In this exercise we work with 18 sheets that contain tellurium, whose energy above the bulk and mean nearest-neighbour distance were computed at the r2SCAN+D3(BJ) level in VASP.

| crystal | form | energy above the bulk (J/m²) | mean nearest-neighbour distance (Å) |
|---|---|---|---|
| Bi2Sb2Te5S | 2 layers | 0.3 | 2.94 |
| BiSbTeSe2 | 3 layers | 0.3 | 2.90 |
| TiTe2 | 5 layers | 0.5 | 2.76 |
| MoTe4Br | single layer | 0.3 | 2.76 |
| WTe2 | single layer | 0.4 | 2.74 |
| HfTeSe | 3 layers | 0.3 | 2.74 |
| SnTeS | 5 layers | 0.3 | 2.73 |
| HfTiTe2Se2 | 2 layers | 0.4 | 2.65 |
| In6Te2Se3S | single layer | 0.2 | 2.65 |
| GaIn5Te3Se3 | 2 layers | 0.2 | 2.64 |
| Hf3Te2Se2S2 | single layer | 0.3 | 2.63 |
| GaSb3Te2SeS3 | 2 layers | 0.3 | 2.62 |
| WMoTe2Se2 | single layer | 0.4 | 2.61 |
| ZrNbTe2S2 | single layer | 0.4 | 2.61 |
| HfPt3Te4Se4 | 2 layers | 0.5 | 2.60 |
| PtTe | single layer | 0.8 | 2.60 |
| Ga5InTe6 | single layer | 0.2 | 2.58 |
| GaTe | single layer | 0.2 | 2.55 |

Comparing mean nearest-neighbour distance with energy above the bulk row by row, no consistent pattern appears. Both WMoTe2Se2 and PtTe have close values of mean nearest-neighbour distance (2.61 Å and 2.60 Å), yet WMoTe2Se2 has an energy above the bulk of 0.4 J/m² and PtTe one of 0.8 J/m². The mean nearest-neighbour distance ranges from 2.55 Å for GaTe up to 2.94 Å for Bi2Sb2Te5S.